We ran PBEsol calculations in Quantum ESPRESSO 7.5 for 9 films with (001) faces that contain selenium. The table gives the resulting ionisation energy and band gap for each of them.

```
crystal,crystal structure,film,ionisation energy (eV),band gap (eV)
CaSeO4(001),I4_1/a,8.7 Å,7.6,3.53
CdSe2O5(001),C2/c,10.4 Å,6.6,3.15
Te3Se2O10(001),–,"9 Å, Se at the surface",6.1,2.32
BiSeCl(001),Pnma,15.0 Å,6.0,1.63
Pb3SeS2(001),Immm,12.7 Å,4.5,0.90
PbSe(001),rock salt,12.3 Å,4.5,0.84
Pb3Se2S(001),Immm,12.8 Å,4.7,0.73
OsSe2(001),–,"9 Å, Se at the surface",4.8,0.24
Os3Se4S2(001),–,"9 Å, S at the surface",5.0,0.24
```

On the whole, a larger band gap tends to come with a higher ionisation energy. Pb3SeS2(001) and Os3Se4S2(001) go against this tendency. With a band gap of 0.90 eV, Pb3SeS2(001) is above Os3Se4S2(001) (0.24 eV), while the ionisation energy of Pb3SeS2(001), 4.5 eV, is lower than that of Os3Se4S2(001), 5.0 eV. Splitting the table helps here: the 3 crystals that contain oxygen have an average ionisation energy of 6.8 eV, the other crystals one of 4.9 eV.